### Calculated minimum direct gaps for crystals of four elements

Calculated here with HSE06 in VASP 6.6.1: minimum direct gaps of 10 crystals of four elements, one row per crystal. Structures were relaxed beforehand with rev-vdW-DF2. The mean atomic mass is not a calculated result but follows directly from the formula.

| crystal | structure | minimum direct gap (eV) | mean atomic mass (u) |
|---|---|---|---|
| VInPb2O6 | Pmm2 | 2.4 | 68 |
| MgGe2SnO4 | I4mm | 2.2 | 44 |
| Zn2Ge3Sn3O8 | P4mm | 1.7 | 52 |
| Ge2Sn2Se3S | Pm | 1.6 | 81 |
| ScGe2SbS5 | P3m1 | 1.1 | 52 |
| GeBi2Te2Se2 | R3m | 0.9 | 129 |
| Ge4Te2SeS | P2_1/m | 0.8 | 82 |
| Ge2BiSbTe5 | P3m1 | 0.7 | 124 |
| GeBi3SbTe7 | P3m1 | 0.6 | 143 |
| GeSnSb4Te8 | R-3m | 0.4 | 121 |

As a rule, though with exceptions, the mean atomic mass is lower in crystals whose minimum direct gap is larger. Not every pair follows the tendency. The minimum direct gap of GeBi2Te2Se2 is larger than that of GeSnSb4Te8 (0.9 eV versus 0.4 eV), while its mean atomic mass of 129 u is higher than the 121 u of GeSnSb4Te8.

Those that contain oxygen, 3 in number, average a minimum direct gap of 2.1 eV. For the other crystals the mean is 0.9 eV. Of all entries, VInPb2O6 comes out with the largest minimum direct gap (2.4 eV) and GeSnSb4Te8 with the smallest minimum direct gap (0.4 eV).